## Calculated ionisation energy and band gap for films with (110) faces

For 12 films with (110) faces, we calculated the ionisation energy and band gap with HSE06@PBE, using GPAW. The results are collected in the table that follows. These calculations start from structures that had already been relaxed, using PBE rather than the method applied here.

| crystal | crystal structure | film | ionisation energy (eV) | band gap (eV) |
|---|---|---|---|---|
| BAs(110) | zinc blende | 15.3 Å | 5.4 | 1.08 |
| Pb3SeS2(110) | I4/mmm | 6.1 Å | 4.8 | 1.94 |
| ZnSe(110) | zinc blende | 10.1 Å | 6.4 | 2.67 |
| SiC(110) | zinc blende | 10.8 Å, H-capped | 5.7 | 2.75 |
| LaSO(110) | Cmce | 8.2 Å | 4.4 | 3.00 |
| NbNO(110) | I4_1md | 9.7 Å | 7.0 | 3.05 |
| SnC(110) | zinc blende | 5.4 Å, H-capped | 5.2 | 3.06 |
| MgO(110) | rock salt | 7.5 Å | 6.0 | 3.46 |
| AlN(110) | zinc blende | 10.9 Å | 6.5 | 3.79 |
| Ta2O5(110) | Cmmm | 7.4 Å | 7.9 | 4.63 |
| Na2BrF(110) | P4/mmm | 14.0 Å | 7.8 | 5.95 |
| BaSrCl2F2(110) | Imma | 8.6 Å | 7.5 | 6.39 |

- The band gap and the ionisation energy are broadly linked, in that crystals with a larger band gap mostly show a higher ionisation energy.
- Compare SnC(110) and ZnSe(110): the band gap is larger for SnC(110) (3.06 eV, against 2.67 eV), while the ionisation energy is lower (5.2 eV, against 6.4 eV).
- Likewise, when LaSO(110) is compared with BAs(110), the band gap is larger for LaSO(110) (3.00 eV, against 1.08 eV for BAs(110)), but the ionisation energy of LaSO(110) is lower than that of BAs(110), with 4.4 eV against 5.4 eV.
- Of all the crystals in the table, Ta2O5(110) has the highest ionisation energy, at 7.9 eV, and LaSO(110) has the lowest, at 4.4 eV.
- Although NbNO(110) and SnC(110) share almost the same band gap, 3.05 eV and 3.06 eV, the ionisation energy of NbNO(110) is 7.0 eV and that of SnC(110) is 5.2 eV.